### Crystals that contain sodium: volume per atom and band gap

For 10 crystals that contain sodium we calculated the volume per atom and band gap with PBE+D3(BJ), running CP2K, and the results are summarised below.

| crystal | volume per atom (Å³) | band gap (eV) |
|---|---|---|
| NaF (rock salt) | 12.566 | 6.246 |
| Na3N (P6/mmm) | 19.624 | 0.000 |
| NaAlSi (P4/nmm) | 19.960 | 0.000 |
| NaAlGa (P4/nmm) | 20.963 | 0.000 |
| NaAgCl2 (P4/mmm) | 21.540 | 1.239 |
| Na3SbS4 (I-43m) | 22.225 | 1.595 |
| Na3Bi (Fm-3m) | 27.156 | 0.000 |
| Cs2NaAlCl6 (Fm-3m) | 27.419 | 3.942 |
| Na3Sb (P6_3/mmc) | 28.583 | 0.388 |
| NaSbTe2 (R-3m) | 30.865 | 0.714 |

At the top end, NaSbTe2 reaches a volume per atom of 30.865 Å³, and at the bottom end NaF has 12.566 Å³. The band gap and the volume per atom do not appear to be related here in any clear way. Splitting the table, the 3 crystals that contain antimony give a mean volume per atom of 27.224 Å³, the remainder 21.318 Å³.